## Results for crystals of space group P3m1: lattice parameter a, density and formation energy

The table lists the lattice parameter a, density and formation energy of 13 crystals of space group P3m1, calculated with vdW-DF3-opt2 in Quantum ESPRESSO. The values of mean atomic mass were taken from the formulas and were not part of the computed results.

| crystal | a (Å) | mean atomic mass (u) | density (g/cm³) | formation energy (eV/atom) |
|---|---|---|---|---|
| Pt2TeSe2S | 3.80 | 118.0 | 9.39 | −0.3684 |
| Ga2In4Sb3As3 | 4.40 | 99.1 | 5.44 | −0.1137 |
| Ge3Te2Se | 4.12 | 92.0 | 5.93 | −0.1565 |
| Al3Ga2InSb6 | 4.39 | 88.8 | 4.86 | −0.1227 |
| AlGaBiP | 4.15 | 84.2 | 5.40 | −0.1354 |
| Ga2In4As3P3 | 4.16 | 76.4 | 4.96 | −0.2134 |
| Ga2In4As3N3 | 3.80 | 72.1 | 5.96 | 0.0335 |
| Al3Ga2InAs6 | 4.07 | 65.4 | 4.50 | −0.3594 |
| TiNb2WC4 | 3.61 | 58.2 | 7.69 | −0.1051 |
| TiNb2GeC4 | 3.39 | 44.3 | 5.51 | 0.0948 |
| Al3Ga2InP6 | 3.91 | 43.4 | 3.37 | −0.4664 |
| AlGaPN | 3.52 | 35.4 | 3.75 | −0.4433 |
| Al3Ga2InN6 | 3.21 | 34.9 | 4.95 | −0.9361 |

On the whole, the lattice parameter a and the mean atomic mass rose together: crystals whose lattice parameter a was larger mostly also had a higher mean atomic mass. The trend was broken by Ga2In4As3P3 and Pt2TeSe2S: although the lattice parameter a was larger for Ga2In4As3P3 (4.16 Å) than for Pt2TeSe2S (3.80 Å), the mean atomic mass of Ga2In4As3P3 was lower, at 76.4 u against 118.0 u. The largest lattice parameter a in the set belonged to Ga2In4Sb3As3, at 4.40 Å, while Al3Ga2InN6 had the smallest lattice parameter a, at 3.21 Å. For the 3 crystals that contain nitrogen, the lattice parameter a averaged 3.51 Å. The other crystals averaged 4.00 Å.